Debye temperature, lattice parameter a and Fermi velocity in crystals of the Cu3Au type

The table below lists the Debye temperature, lattice parameter a and Fermi velocity of 9 crystals of the Cu3Au type, all of which I calculated with r2SCAN in GPAW.

```
crystal  elastic Debye temperature (K)  a (Å)  mean Fermi velocity (×10⁵ m/s)
Au3Pd                              160   4.09                             9.1
ZrZn3                              340   4.04                             4.6
FeNi3                              523   3.52                             4.0
MnAg3                              239   4.10                             9.1
YGa3                               321   4.24                             8.0
YPd3                               314   4.10                             5.3
LaTl3                              155   4.85                             6.4
LuPd3                              293   4.06                             4.5
NbZn3                              423   3.90                             5.7
```

Where one crystal has a higher Debye temperature than another, its lattice parameter a is usually smaller. The lattice parameter a of YGa3 is larger than that of Au3Pd (4.24 Å against 4.09 Å), even though YGa3 has the higher Debye temperature (321 K against 160 K).